# Crystals with the bcc structure: volume per atom and density

This table covers 14 crystals with the bcc structure. For each of them it gives the volume per atom and density. The values come from BLYP+D4 calculations run in the unnamed code.

| crystal | volume per atom (Å³) | density (g/cm³) |
|---|---|---|
| Fe | 11.23 | 8.3 |
| V | 13.25 | 6.4 |
| Zn | 15.41 | 7.0 |
| Pd | 15.51 | 11.4 |
| Mo | 15.67 | 10.2 |
| Pt | 15.80 | 20.5 |
| Au | 18.04 | 18.1 |
| Nb | 18.28 | 8.4 |
| Ta | 18.32 | 16.4 |
| Li | 19.61 | 0.6 |
| Sn | 27.85 | 7.1 |
| Bi | 31.20 | 11.1 |
| Pb | 31.45 | 10.9 |
| Ca | 40.02 | 1.7 |

Sorted by volume per atom, the table starts with Fe at 11.23 Å³. It ends with Ca at 40.02 Å³. The density and the volume per atom show no clear relation in this table. Density is the mean atomic mass divided by the volume per atom. With mass in u and volume in Å³, the quotient is multiplied by 1.6605. The result is in g/cm³.